For each of 7 films with (100) faces, the density of states near the Fermi level and work function were calculated with RPBE, using Quantum ESPRESSO 7.5, and are entered in the table. Before these runs the structures were relaxed with a different method, PBEsol.

| crystal | crystal structure | film | DOS within 0.2 eV of the Fermi level (states/eV per atom) | work function (eV) |
|---|---|---|---|---|
| Ru5Se2O8(100) | – | 11 Å, Se at the surface | 0.50 | 4.937 |
| Ru5S2O8(100) | – | 11 Å, S at the surface | 0.54 | 5.409 |
| Ti3Ir3Se2O10(100) | – | 10 Å, Se at the surface | 0.62 | 5.669 |
| Ir5S2O8(100) | – | 11 Å, S at the surface | 0.62 | 5.261 |
| Ir5Se2O8(100) | – | 11 Å, Se at the surface | 0.68 | 4.836 |
| PtRuRe2Si2(100) | Pmn2_1 | 7.9 Å | 0.70 | 4.831 |
| IrO2(100) | – | 11 Å, O at the surface | 0.80 | 5.892 |

The highest density of states near the Fermi level in the table is that of IrO2(100) (0.80 states/eV per atom), the lowest that of Ru5Se2O8(100) (0.50 states/eV per atom). The work function does not follow the density of states near the Fermi level in any obvious way across these crystals. The 4 crystals that contain iridium have a mean density of states near the Fermi level of 0.68 states/eV per atom, the others one of 0.58 states/eV per atom.